**Mean nearest-neighbour distance and density of crystals of two elements: calculated values**

Using the unnamed code with r2SCAN, I calculated the mean nearest-neighbour distance and density of 10 crystals of two elements, and these are the values. Only the mean atomic mass is not a calculated quantity here, since it follows from the formula.

| crystal | structure | mean nearest-neighbour distance (Å) | density (g/cm³) | mean atomic mass (u) |
|---|---|---|---|---|
| Al6Ag | R-3 | 2.816 | 3.9 | 39 |
| Si3Ge | P2_1/m | 2.366 | 3.1 | 39 |
| LaAl3 | P6_3/mmc | 2.886 | 3.7 | 55 |
| LaZn3 | Cu3Au type | 3.140 | 6.4 | 84 |
| LiCd3 | Cu3Au type | 3.047 | 7.1 | 86 |
| RuGe | Pnma | 2.494 | 9.8 | 87 |
| WO | Pm-3m | 2.058 | 14.3 | 100 |
| SiSn7 | P3m1 | 2.746 | 5.4 | 107 |
| Lu4O | Pm-3m | 2.593 | 10.8 | 143 |
| Au5W3 | Im-3m | 2.796 | 19.0 | 192 |

- The density ranges from 3.1 g/cm³ for Si3Ge to 19.0 g/cm³ for Au5W3.
- In general, where the mean atomic mass is higher, the density tends to be higher too.
- An exception to this tendency: SiSn7 has a mean atomic mass of 107 u, above the 86 u of LiCd3, but its density (5.4 g/cm³) is lower than that of LiCd3 (7.1 g/cm³).
- I find SiSn7 less dense than LiCd3, although its atoms are heavier. The explanation is the volume per atom, which is 33.2 Å³ for SiSn7 and 20.0 Å³ for LiCd3.